All values of transverse speed of sound, Poisson's ratio, longitudinal speed of sound and elastic constant C12 in the table refer to 7 crystals that contain nickel and were computed with the unnamed code at the HISS level.

| crystal | structure | transverse speed of sound (km/s) | Poisson's ratio | longitudinal speed of sound (km/s) | C12 (GPa) |
|---|---|---|---|---|---|
| Sr2NiCuSb2 | P-6m2 | 2.226 | 0.28 | 4.040 | 63 |
| Sr2NiCuAs2 | P-6m2 | 2.576 | 0.27 | 4.581 | 68 |
| Sr2NiCuP2 | P-6m2 | 2.970 | 0.27 | 5.258 | 72 |
| NiGe2 | fluorite | 2.272 | 0.36 | 4.892 | 106 |
| TiNiGe | half-Heusler | 3.823 | 0.26 | 6.712 | 121 |
| NiSi2 | fluorite | 3.446 | 0.35 | 7.149 | 157 |
| NiMo3 | Pm-3n | 3.380 | 0.32 | 6.599 | 161 |

Among the crystals in the table, NiMo3 has the highest elastic constant C12 (161 GPa), whereas Sr2NiCuSb2 has the lowest (63 GPa). A higher elastic constant C12 is mostly found in crystals whose longitudinal speed of sound is also higher. For Sr2NiCuP2 and NiGe2 the tendency does not hold. With 5.258 km/s, the longitudinal speed of sound of Sr2NiCuP2 is higher than the 4.892 km/s of NiGe2, yet its elastic constant C12, 72 GPa, is lower than 106 GPa. With longitudinal speeds of sound of 6.712 km/s and 6.599 km/s, TiNiGe and NiMo3 are nearly alike in this respect, whereas their elastic constants C12, 121 GPa and 161 GPa, are clearly not. A mean elastic constant C12 of 68 GPa is found for the 3 crystals that contain strontium, against 136 GPa for the remaining crystals. In the series Sr2NiCuP2 72 GPa, Sr2NiCuAs2 68 GPa, Sr2NiCuSb2 63 GPa, in which a single element is replaced by the next one down its group, the elastic constant C12 decreases at each step.